Each of the 7 point defects in crystals that contain germanium in the table has its defect formation energy and maximum shift of a host atom from a calculation with PET-OMat-S, run in UPET.

| crystal | crystal structure | defect | defect formation energy (eV) | max. shift of a host atom (Å) |
|---|---|---|---|---|
| MgGeN2 | Pna2_1 | Mg vacancy, cell of 31 atoms | 6.26 | 0.24 |
| SiGe | Cm | Si-on-Ge antisite (site 3 of 5), cell of 30 atoms | -0.05 | 0.04 |
| GeSn | P3m1 | Sn vacancy (site 3 of 3), cell of 23 atoms | 1.16 | 0.64 |
| Si4GeC5 | Cm | C vacancy (site 3 of 5), cell of 29 atoms | 3.35 | 0.10 |
| Si2GeC | P-4m2 | Ge-on-Si antisite, −1% biaxial strain in the (001) plane, cell of 32 atoms | 0.50 | 0.09 |
| Si2Ge | Imm2 | Ge-on-Si antisite (next to 4 Si), cell of 30 atoms | 0.00 | 0.04 |
| Si3GeSn2 | P3m1 | Si vacancy (next to 3 Ge and 1 Si), cell of 23 atoms | 1.70 | 1.92 |

The Mg vacancy in MgGeN2 has the highest defect formation energy in the table, 6.26 eV, and the Si-on-Ge antisite in SiGe has the lowest, at -0.05 eV. Crystals with a higher defect formation energy mostly have a larger maximum shift of a host atom as well. The tendency does not hold for the Mg vacancy in MgGeN2 and the Si vacancy in Si3GeSn2. The defect formation energy of the Mg vacancy in MgGeN2 is higher (6.26 eV against 1.70 eV), but its maximum shift of a host atom is smaller (0.24 Å against 1.92 Å).

Defect energies here are for neutral defects, with atoms exchanged against the pure elements.